The minimum direct gap, electron affinity and ionisation energy in the following table are calculated values. They were obtained with PBEsol in SIESTA for 11 films with (11-20) faces. Before these calculations, the structures had been relaxed with another method, PBE.

| crystal | crystal structure | film | minimum direct gap (eV) | electron affinity (eV) | ionisation energy (eV) |
|---|---|---|---|---|---|
| SrCd2Sb2(11-20) | P-3m1 | 4.8 Å | 1.516 | 3.0 | 4.4 |
| Ge(11-20) | R-3 | 7.5 Å, H-capped | 1.188 | 3.6 | 4.6 |
| SiSnC2(11-20) | P3m1 | 8.4 Å | 0.273 | 4.5 | 4.8 |
| SnGeSiC(11-20) | R3m | 3.8 Å | 0.914 | 4.0 | 4.8 |
| ZnSnN2(11-20) | R3m | 5.1 Å | 0.339 | 4.9 | 5.1 |
| GaAlAs2(11-20) | P3m1 | 6.1 Å | 1.023 | 4.4 | 5.4 |
| ScZnInO4(11-20) | R3m | 3.4 Å | 2.355 | 3.6 | 5.9 |
| Zn4CdSeS4(11-20) | R3m | 5.9 Å | 2.419 | 3.7 | 6.1 |
| ZnCdSeS(11-20) | P3m1 | 4.1 Å | 2.803 | 3.4 | 6.2 |
| MgZrO3(11-20) | R3c | 8.0 Å | 3.743 | 2.7 | 6.4 |
| ScAlO3(11-20) | R3c | 7.7 Å | 3.637 | 2.9 | 6.6 |

On the whole, the minimum direct gap falls as the electron affinity rises: where the electron affinity is larger, the minimum direct gap is mostly smaller. One exception is Zn4CdSeS4(11-20), whose electron affinity of 3.7 eV is larger than the 3.0 eV of SrCd2Sb2(11-20), whilst its minimum direct gap, 2.419 eV, is larger than 1.516 eV. The largest minimum direct gap in the table belongs to MgZrO3(11-20) and the smallest minimum direct gap to SiSnC2(11-20). If you split the table into the 3 crystals that contain oxygen and the rest, the mean minimum direct gap is 3.245 eV for the first group and 1.309 eV for the second.